For 17 point defects in crystals that contain selenium, the change in volume per atom, distance to the site's neighbours and substitution energy were calculated with PET-OMat-S+D3(BJ) in UPET 0.3.1 and are given in the table.

| crystal | crystal structure | defect | change in volume (%) | mean distance to neighbours (Å) | substitution energy (eV) |
|---|---|---|---|---|---|
| Mg4Te2SeS | Amm2 | N-doped, cell of 32 atoms | -3.169 | 2.042 | 2.4 |
| GaSe | R3m | As-doped, −1% biaxial strain in the (0001) plane, cell of 28 atoms | -0.851 | 2.419 | 1.3 |
| Hf2SeS3 | P3m1 | Cl-doped, cell of 24 atoms | -0.473 | 2.653 | -0.3 |
| CdSe | zinc blende | Ag-doped, cell of 32 atoms | -0.423 | 2.612 | 1.5 |
| WMoSe4 | P-6m2 | Cr-doped, −1.2% biaxial strain in the (0001) plane, cell of 24 atoms | -0.371 | 2.441 | 0.6 |
| Mo4SeS7 | P3m1 | Re-doped, cell of 48 atoms | -0.186 | 2.447 | 1.1 |
| InSe | P6_3/mmc | As-doped, cell of 32 atoms | -0.061 | 2.605 | 1.4 |
| HfSe2 | CdI2 type | Zr-doped, cell of 27 atoms | 0.053 | 2.687 | 0.0 |
| WMo3Se7S | P3m1 | Br-doped, cell of 36 atoms | 0.166 | 2.589 | 0.5 |
| Ga4TeSeS2 | P3m1 | Si-doped, cell of 32 atoms | 0.270 | 2.273 | 1.2 |
| WMoSe2S2 | P3m1 | Ta-doped, cell of 24 atoms | 0.552 | 2.498 | -0.8 |
| Ga4Te2SeS | P3m1 | Ge-doped, cell of 32 atoms | 0.763 | 2.501 | 1.3 |
| MoSe2 | P6_3/mmc | Na-doped, cell of 24 atoms | 1.605 | 2.681 | 3.7 |
| La2SeO2 | P-3m1 | Sb-doped, cell of 30 atoms | 1.659 | 3.198 | 3.5 |
| In4Se3S | P3m1 | Bi-doped, cell of 32 atoms | 1.673 | 2.877 | 2.0 |
| Sn3Se5S | P3m1 | I-doped, cell of 36 atoms | 2.731 | 3.063 | 0.0 |
| Ga3InSe2S2 | P3m1 | I-doped, cell of 32 atoms | 2.868 | 2.914 | 0.9 |

Sorting by the distance to the site's neighbours gives no clear order in the substitution energy. The 3 crystals that contain tungsten have a mean substitution energy of 0.1 eV. The others have a mean substitution energy of 1.4 eV.

The defects considered here are neutral. Defect energies are given for exchange of atoms with the pure elements.